### Band gap on the k-point mesh and net spin moment per atom of crystals of four elements

Using VASP 6.6.1 with PBE+U, the band gap on the k-point mesh and net spin moment per atom were calculated for 7 crystals of four elements. The table below shows what came out. Zero stands for any gap under 0.1 eV.

| crystal | structure | gap on the k-point mesh (eV) | net moment per atom (μB) |
|---|---|---|---|
| Eu3NiAgPd | P2_1/m | 0.0 | 3.6 |
| Na4CoSbO5 | Cmcm | 0.0 | 0.3 |
| V3AlAgO8 | Cm | 0.9 | 0.2 |
| VFeBi2O6 | C2/c | 1.3 | 0.5 |
| RbVGe3O9 | P-6c2 | 1.8 | 0.0 |
| Nb2Mn2NiO8 | C2/c | 2.1 | 0.0 |
| NaCaCo2F7 | Imma | 3.3 | 0.0 |

In this table, a larger band gap on the k-point mesh mostly comes with a smaller net spin moment per atom. We should read this as a tendency, since not every pair of crystals follows it. VFeBi2O6 does not follow this pattern. Its band gap on the k-point mesh of 1.3 eV is larger than the 0.0 eV of Na4CoSbO5, yet its net spin moment per atom, 0.5 μB, is larger than that of Na4CoSbO5 (0.3 μB).